Crystals that contain silicon, with calculated Poisson's ratio, elastic constant C33 and elastic constant C12

UPET was used to calculate the Poisson's ratio, elastic constant C33 and elastic constant C12 of 13 crystals that contain silicon with PET-OMAD-S, and the results were entered in the table.

```json
[
  {"crystal": "W3Si4", "structure": "I4/mmm", "Poisson's ratio": 0.22, "C33 (GPa)": 439.4, "C12 (GPa)": 165.2},
  {"crystal": "BaSi2", "structure": "CdI2 type", "Poisson's ratio": 0.23, "C33 (GPa)": 65.4, "C12 (GPa)": 36.1},
  {"crystal": "ScCo2Si2", "structure": "I4/mmm", "Poisson's ratio": 0.26, "C33 (GPa)": 284.4, "C12 (GPa)": 111.8},
  {"crystal": "Si3Ge", "structure": "P-3m1", "Poisson's ratio": 0.26, "C33 (GPa)": 181.4, "C12 (GPa)": 55.3},
  {"crystal": "MgSiS3", "structure": "R-3", "Poisson's ratio": 0.28, "C33 (GPa)": 134.8, "C12 (GPa)": 63.0},
  {"crystal": "MgSiSe3", "structure": "R-3", "Poisson's ratio": 0.30, "C33 (GPa)": 104.4, "C12 (GPa)": 52.8},
  {"crystal": "Ru4Si3Ge", "structure": "R3", "Poisson's ratio": 0.30, "C33 (GPa)": 333.5, "C12 (GPa)": 134.4},
  {"crystal": "HfNiRuSi2", "structure": "I-4m2", "Poisson's ratio": 0.30, "C33 (GPa)": 338.9, "C12 (GPa)": 161.3},
  {"crystal": "SiGe2Pb", "structure": "P-4m2", "Poisson's ratio": 0.30, "C33 (GPa)": 79.6, "C12 (GPa)": 35.9},
  {"crystal": "Ta2SiC", "structure": "P4/mmm", "Poisson's ratio": 0.32, "C33 (GPa)": 468.4, "C12 (GPa)": 221.6},
  {"crystal": "Co3PtSi4", "structure": "R3", "Poisson's ratio": 0.34, "C33 (GPa)": 363.5, "C12 (GPa)": 167.1},
  {"crystal": "TiNiRuSi2", "structure": "I-4m2", "Poisson's ratio": 0.35, "C33 (GPa)": 325.4, "C12 (GPa)": 170.1},
  {"crystal": "Ru3Si2", "structure": "P-3m1", "Poisson's ratio": 0.36, "C33 (GPa)": 311.4, "C12 (GPa)": 186.1}
]
```

- Crystals with a higher elastic constant C33 tended to have a higher elastic constant C12 as well.
- The tendency did not hold for W3Si4 and Ru3Si2. With a higher elastic constant C33 (439.4 GPa against 311.4 GPa), W3Si4 nevertheless had the lower elastic constant C12 of the two (165.2 GPa against 186.1 GPa).
- Of the crystals listed, Ta2SiC had the highest elastic constant C33, 468.4 GPa, and BaSi2 had the lowest elastic constant C33, 65.4 GPa.